**Calculated values of longitudinal speed of sound and bulk modulus for crystals of space group Cm that contain oxygen**

We calculated the longitudinal speed of sound and bulk modulus of 17 crystals of space group Cm that contain oxygen with MACE-MPA-0, running MACE, and the values are set out in the table below. No calculation was needed for the mean atomic mass, which was obtained from the formula of each crystal. Not all of these crystals were necessarily possible to make. The calculations did not decide this, and some existed only on paper.

```
crystal        longitudinal speed of sound (km/s)  mean atomic mass (u)  bulk modulus (GPa)
Cd4B3SbO10                                  4.668                    42               78.24
SnPbBiSbCl2O4                               3.097                    79               41.30
MgMnSO                                      6.009                    32               87.63
Sc3AlO6                                     7.769                    26              135.68
MgGa2In2CdO8                                5.819                    45              138.31
Na3Cu5O4                                    4.159                    38               58.58
Sc2HfGeO7                                   6.103                    41              126.42
Al2Cd3SnO8                                  5.738                    46              141.39
LuY3O6                                      5.581                    54              148.27
Ba3SrI4O2                                   2.686                   104               22.87
Al4B2O                                      7.023                    21               77.40
ScAl2GaO6                                   8.075                    26              162.93
Y2ZrHfO7                                    5.246                    51              100.70
MnZn5O6                                     5.788                    40              126.92
LuAlGa2O6                                   6.064                    44              140.68
ScAl2InO6                                   7.139                    31              154.75
Mg3CdO4                                     6.232                    31              108.43
```

The longitudinal speed of sound ranged from 2.686 km/s for Ba3SrI4O2 to 8.075 km/s for ScAl2GaO6. As a tendency, the mean atomic mass decreased across the table as the longitudinal speed of sound increased.

One exception was MgGa2In2CdO8: its longitudinal speed of sound was higher than that of Na3Cu5O4 (5.819 km/s against 4.159 km/s), yet its mean atomic mass, 45 u, was higher than the 38 u of Na3Cu5O4. Splitting the table into the 4 crystals that contain scandium and the rest gave mean values of the longitudinal speed of sound of 7.271 km/s and 5.239 km/s, respectively.